The table lists the density and lattice parameter a of 6 crystals with the hcp structure, calculated with RPBE in VASP.

| crystal | density (g/cm³) | a (Å) |
|---|---|---|
| Ag | 9.6 | 2.98 |
| Li | 0.5 | 3.10 |
| Cu | 8.5 | 2.60 |
| Mg | 1.7 | 3.23 |
| Hf | 12.9 | 3.23 |
| Ru | 12.0 | 2.73 |

These data show no clear trend of density with lattice parameter a.